A survey of Young's modulus and density of states near the Fermi level in crystals that contain indium

Using CP2K with PBE+D3(BJ), the Young's modulus and density of states near the Fermi level were calculated for 8 crystals that contain indium, and the results are gathered in the table.

| crystal | structure | Young's modulus (GPa) | DOS within 0.2 eV of the Fermi level (states/eV per atom) |
|---|---|---|---|
| InAs | rock salt | 75 | 0.57 |
| Ca2LiIn | Heusler | 53 | 0.55 |
| InP | rock salt | 106 | 0.53 |
| InSn | NiAs type | 23 | 0.51 |
| InP | NiAs type | 79 | 0.37 |
| LiInAg2 | Heusler | 56 | 0.27 |
| GaInSbP | R3m | 77 | 0.15 |
| GaInSbAs | R3m | 59 | 0.12 |

We find no consistent pattern linking the Young's modulus to the density of states near the Fermi level in this table. At one end of the range sits InAs, with a density of states near the Fermi level of 0.57 states/eV per atom. At the other end is GaInSbAs, with 0.12 states/eV per atom.